# The Fermi velocity and density of states near the Fermi level of elemental crystals

Here we compare 12 elemental crystals. For each, the table gives the Fermi velocity and density of states near the Fermi level. These were calculated with WC, using FLEUR. Before these calculations, all structures had been relaxed with LDA.

| crystal | structure | mean Fermi velocity (×10⁵ m/s) | DOS within 0.2 eV of the Fermi level (states/eV per atom) |
|---|---|---|---|
| Ni | hcp | 2.244 | 1.893 |
| Ni | bcc | 2.913 | 1.832 |
| Co | bcc | 3.297 | 1.413 |
| Ni | I4/mmm | 3.373 | 1.327 |
| Co | fcc | 3.788 | 1.121 |
| Fe | bcc | 4.408 | 0.934 |
| Te | Pm-3m | 16.158 | 0.544 |
| Sn | I4_1/amd | 13.138 | 0.453 |
| Cu | fcc | 10.984 | 0.292 |
| Ag | hcp | 12.894 | 0.286 |
| Au | fcc | 13.495 | 0.278 |
| Ag | bcc | 13.935 | 0.271 |

The highest Fermi velocity in the table is that of Te. The lowest is that of Ni (hcp). The Fermi velocity and the density of states near the Fermi level tend to move in opposite directions. A higher Fermi velocity mostly comes with a lower density of states near the Fermi level. An exception appears with Te and Ag (hcp). Of the two, Te has the higher Fermi velocity: 16.158 ×10⁵ m/s versus 12.894 ×10⁵ m/s. Its density of states near the Fermi level, however, is higher: 0.544 states/eV per atom versus 0.286 states/eV per atom. Consider the 3 crystals that contain nickel. Their Fermi velocity averages 2.843 ×10⁵ m/s. For all other crystals, the average is 10.233 ×10⁵ m/s.